Calculations with PBEsol in Quantum ESPRESSO provided the electron affinity, band gap and ionisation energy of the 9 films that contain silicon listed here. All calculations start from structures relaxed with PBE.

| crystal | crystal structure | film | electron affinity (eV) | band gap (eV) | ionisation energy (eV) |
|---|---|---|---|---|---|
| SiGe(100) | C2/m | 11.9 Å, H-capped | 3.57 | 0.834 | 4.4 |
| MgSiAs2(010) | Pna2_1 | 12.6 Å | 4.02 | 1.318 | 5.3 |
| SiC(110) | zinc blende | 10.8 Å, H-capped | 3.37 | 1.698 | 5.1 |
| Si3N4(0001) | P6_3/m | 7.3 Å | 3.95 | 1.861 | 5.8 |
| LaNbSi2O8(100) | I-4m2 | 10.4 Å | 4.57 | 2.380 | 6.9 |
| SiGeO4(010) | P2_12_12 | 9.4 Å | 4.28 | 3.109 | 7.4 |
| HfSiO4(001) | P2_1/c | 7.5 Å | 2.60 | 3.208 | 5.8 |
| Y2Si2O7(110) | C2/m | 16.3 Å | 2.14 | 4.210 | 6.4 |
| Si3S2O4(100) | – | 8 Å, S at the surface | 2.17 | 4.461 | 6.6 |

As a tendency, the band gap is larger for the crystals with a higher ionisation energy. The tendency fails for LaNbSi2O8(100) and HfSiO4(001). Although LaNbSi2O8(100) has the higher ionisation energy, 6.9 eV against 5.8 eV, its band gap of 2.380 eV is smaller than the 3.208 eV of HfSiO4(001). The comparison of SiGeO4(010) with Y2Si2O7(110) likewise departs from the trend: with a higher ionisation energy of 7.4 eV against 6.4 eV, SiGeO4(010) still has a smaller band gap, 3.109 eV compared with 4.210 eV. Among these crystals, the ionisation energy is highest for SiGeO4(010), at 7.4 eV, and lowest for SiGe(100), at 4.4 eV.